## The mean nearest-neighbour distance and density of crystals of space group Immm

For 8 crystals of space group Immm, we calculated the mean nearest-neighbour distance and density with PET-OMAD-S, using UPET. The results are collected in the table below. We include the mean atomic mass for reference. It is obtained from the formula, not computed.

| crystal | mean nearest-neighbour distance (Å) | mean atomic mass (u) | density (g/cm³) |
|---|---|---|---|
| Pt2Ir | 2.727 | 194.13 | 21.9 |
| TaPd2 | 2.761 | 131.26 | 14.3 |
| SnPb4S5 | 2.916 | 110.78 | 7.3 |
| NbPd2 | 2.774 | 101.92 | 11.1 |
| VPd2 | 2.662 | 87.93 | 10.5 |
| ZrHf2O6 | 2.177 | 60.47 | 9.4 |
| NbV3SiC3 | 2.085 | 38.73 | 5.9 |
| TiGe3O8 | 1.892 | 32.81 | 5.6 |

On the whole, the mean atomic mass rises with the mean nearest-neighbour distance. One departure concerns SnPb4S5 and Pt2Ir. With 2.916 Å, SnPb4S5 has a larger mean nearest-neighbour distance than Pt2Ir with 2.727 Å, but its mean atomic mass is lower: 110.78 u compared with 194.13 u. The mean nearest-neighbour distance is largest for SnPb4S5 (2.916 Å) and smallest for TiGe3O8 (1.892 Å). Replacing one element by the one below it in the same group does not shift the mean nearest-neighbour distance the same way each time, as VPd2 2.662 Å, NbPd2 2.774 Å, TaPd2 2.761 Å shows.